The table gives calculated values for 6 crystals that contain sulfur. It shows the band gap and maximum zone-centre phonon frequency without LO shift. We used PBEsol in GPAW for all of them.

```
crystal  structure  band gap (eV)  max. phonon at Γ, no LO shift (cm⁻¹)
CdPbSeS     P4/mmm            0.0                                 142.2
MnS      rock salt            0.0                                 260.8
GeSnSeS       P3m1            0.0                                 259.0
FeS2          Pa-3            0.3                                 442.5
RuS2          Pa-3            0.5                                 438.3
Ba3GeS4      Pm-3m            1.2                                 213.4
```

We see no clear link between the band gap and the maximum zone-centre phonon frequency without LO shift here.